## Calculated volume per atom, effective electron mass and effective hole mass for crystals that contain aluminium

This table holds calculated volume per atom, effective electron mass and effective hole mass for 8 crystals that contain aluminium. The method was PBE, run in GPAW 26.7.0.

| crystal | structure | volume per atom (Å³) | electron mass (mₑ) | hole mass (mₑ) |
|---|---|---|---|---|
| Ga3AlAs4 | P3m1 | 23.88 | 0.033 | 0.09 |
| GaAlAs2 | P3m1 | 23.78 | 0.055 | 0.14 |
| AlGaCu2Se4 | I-4 | 22.58 | 0.065 | 0.18 |
| AlIn2N3 | P3m1 | 14.15 | 0.067 | 0.20 |
| Al2Ga2Sb3As | Fmm2 | 28.33 | 0.115 | 0.08 |
| AlAgSeS | Cc | 23.39 | 0.169 | 0.50 |
| YAl3P2N2 | Cm | 16.73 | 0.351 | 0.53 |
| CaLaAlO4 | I4mm | 12.40 | 0.687 | 1.41 |

On the whole, a crystal with a larger volume per atom has a smaller effective hole mass. This is a tendency, not a law. AlAgSeS and AlGaCu2Se4 break the pattern. With 23.39 Å³ against 22.58 Å³, AlAgSeS has the larger volume per atom. Its effective hole mass of 0.50 mₑ is larger than the 0.18 mₑ of AlGaCu2Se4.

The volume per atom ranges from 12.40 Å³ for CaLaAlO4 to 28.33 Å³ for Al2Ga2Sb3As. The mean volume per atom is 24.64 Å³ for the 4 crystals that contain gallium, and 16.67 Å³ for the rest.